This section looks at 7 crystals that contain iodine. For each of them, the bulk modulus and effective hole mass were calculated with LDA, using VASP.

| crystal | bulk modulus (GPa) | hole mass (mₑ) |
|---|---|---|
| Cs2SnPbI6 (P4/m) | 20.92 | 0.1 |
| Na3ICl2 (P-6m2) | 26.79 | 0.6 |
| AsPI6 (R3) | 18.80 | 0.8 |
| Ba4I5Cl3 (Pm) | 30.71 | 0.9 |
| RbKIBr (R3m) | 17.12 | 1.1 |
| Rb3ICl2 (P-6m2) | 18.53 | 1.2 |
| Cs2ICl (R-3m) | 15.92 | 1.5 |

On the whole, the bulk modulus tends to be lower where the effective hole mass is larger. Ba4I5Cl3 and Cs2SnPbI6 go against this tendency. Ba4I5Cl3 has the larger effective hole mass of the two (0.9 mₑ against 0.1 mₑ), but its bulk modulus (30.71 GPa) is higher than that of Cs2SnPbI6 (20.92 GPa).